### Crystals of space group R3m: minimum direct gap and effective hole mass

Calculated values of minimum direct gap and effective hole mass for 11 crystals of space group R3m follow. All runs used PBE in FLEUR MaX-R8.1. The structures were relaxed beforehand with PBEsol.

| crystal | minimum direct gap (eV) | hole mass (mₑ) |
|---|---|---|
| Cs2TeBr3Cl3 | 2.52 | 1.74 |
| TiSiC2 | 1.40 | 1.37 |
| ScAlO3 | 4.50 | 0.91 |
| Y2ScGaN4 | 1.38 | 0.60 |
| CdPbTe2 | 1.40 | 0.46 |
| BeHgS2 | 0.91 | 0.36 |
| MgZnSe2 | 1.69 | 0.32 |
| MgPbSeS | 1.16 | 0.30 |
| ScTlSeS | 1.25 | 0.26 |
| CdPb3Se3S | 0.43 | 0.22 |
| AlGaSbP | 0.45 | 0.15 |

The largest effective hole mass belongs to Cs2TeBr3Cl3, the smallest to AlGaSbP. Crystals with a larger minimum direct gap mostly have a larger effective hole mass. One exception: MgZnSe2 has a larger minimum direct gap than Y2ScGaN4 (1.69 eV against 1.38 eV), while its effective hole mass is smaller (0.32 mₑ against 0.60 mₑ). TiSiC2 (1.40 eV) and Y2ScGaN4 (1.38 eV) nearly match in minimum direct gap. In effective hole mass they differ clearly, 1.37 mₑ against 0.60 mₑ.